We calculated the density and mean nearest-neighbour distance of 6 crystals that contain phosphorus with SevenNet-l3i5, running the calculations in SevenNet. The table gathers the results. The mean atomic mass was not calculated in the usual sense. You can get it from the formula alone.

| crystal | structure | density (g/cm³) | mean nearest-neighbour distance (Å) | mean atomic mass (u) |
|---|---|---|---|---|
| Ca3BiP | Pmm2 | 3.4 | 2.913 | 72 |
| In3Sb2P | Pmm2 | 5.2 | 2.722 | 103 |
| RbTiPBr2 | P-6m2 | 3.5 | 2.695 | 65 |
| Al8Sb3AsP4 | R3m | 3.3 | 2.455 | 49 |
| Ge3Sn3P8 | R3 | 4.4 | 2.410 | 59 |
| Al6PN5 | Cm | 3.1 | 1.938 | 22 |

Scanning the mean nearest-neighbour distance column, you will find the largest value for Ca3BiP, at 2.913 Å, and the smallest for Al6PN5, at 1.938 Å. As a rough rule, crystals with a larger mean nearest-neighbour distance also tend to have a higher mean atomic mass. Ca3BiP and In3Sb2P run against this tendency. Ca3BiP has the larger mean nearest-neighbour distance of the two (2.913 Å and 2.722 Å), while its mean atomic mass is lower (72 u and 103 u).